### The defect formation energy and outward shift of the neighbours of silicon vacancies

The following table gives calculated defect formation energy and outward shift of the neighbours for 8 silicon vacancies. The calculations used r2SCAN as implemented in the unnamed code.

```
crystal     crystal structure                                       defect  defect formation energy (eV)  mean outward shift of neighbours (Å)
SiGe5Sn2                  R3m                 Si vacancy, cell of 31 atoms                          1.76                                 -0.47
Ni2Si3               P6_3/mmc   Si vacancy (6-fold site), cell of 39 atoms                          2.42                                  0.05
Co3Ni2Si10               R-3m   Si vacancy (site 1 of 5), cell of 44 atoms                          2.43                                 -0.12
HfTi7Si8                   Pm   Si vacancy (site 3 of 8), cell of 31 atoms                          2.62                                 -0.02
Si4Ge3Sn                 P3m1  Si vacancy (next to 4 Si), cell of 31 atoms                          3.37                                  0.01
Si3Sn                    R-3m  Si vacancy (next to 4 Si), cell of 31 atoms                          3.49                                 -0.02
Nb2WSi3C6                P3m1   Si vacancy (site 1 of 3), cell of 47 atoms                          5.66                                  0.24
SiO2                     Ima2                 Si vacancy, cell of 47 atoms                          7.56                                  0.10
```

The defect formation energy ranges from 1.76 eV for the Si vacancy in SiGe5Sn2 to 7.56 eV for the Si vacancy in SiO2. A larger outward shift of the neighbours tends to go with a higher defect formation energy, although not in every case. One departure from the trend concerns the Si vacancy in Ni2Si3 and the Si vacancy in Si3Sn. The outward shift of the neighbours is 0.05 Å for the Si vacancy in Ni2Si3 and -0.02 Å for the Si vacancy in Si3Sn, while the defect formation energy is 2.42 eV and 3.49 eV respectively, so the defect formation energy of the Si vacancy in Ni2Si3 is lower.

The defects are neutral, and their energies refer to atoms exchanged with the pure elements.